Calculated mean nearest-neighbour distance and Debye temperature of crystals of space group Pm-3m that contain selenium

Calculated with PBE in GPAW 26.7.0, the mean nearest-neighbour distance and Debye temperature of 13 crystals of space group Pm-3m that contain selenium are collected in the table below. Mean atomic masses in the table follow directly from the formulas and are not results of the calculations.

```
crystal   mean nearest-neighbour distance (Å)  elastic Debye temperature (K)  mean atomic mass (u)
Pb4Se3S                                3.0819                         200.33                 137.2
CdPb3Se4                               3.0521                         198.49                 131.2
GePb3Se4                               3.0484                         214.76                 126.3
Pb4SeS3                                3.0303                         213.25                 125.5
ScPb3Se4                               3.0330                         191.46                 122.8
CaPb3Se4                               3.0785                         212.51                 122.2
Ba4TeSe3                               3.3945                         197.49                 114.2
Cd3PbSe4                               2.9271                         218.24                 107.5
Ba4Se3S                                3.3111                         217.46                 102.3
Ba4Se3O                                3.2466                         224.02                 100.3
Ge3PbSe4                               2.9106                         275.99                  92.6
Sc3PbSe4                               2.8424                         276.84                  82.2
Mg3ZnSe4                               2.7361                         354.03                  56.8
```

Crystals with a higher Debye temperature mostly have a lower mean atomic mass. An exception is GePb3Se4 against Ba4TeSe3: GePb3Se4 has the higher Debye temperature of the two (214.76 K against 197.49 K), yet its mean atomic mass of 126.3 u is higher than that of Ba4TeSe3 (114.2 u). At 354.03 K, the Debye temperature of Mg3ZnSe4 is the highest in the set. That of ScPb3Se4, 191.46 K, is the lowest.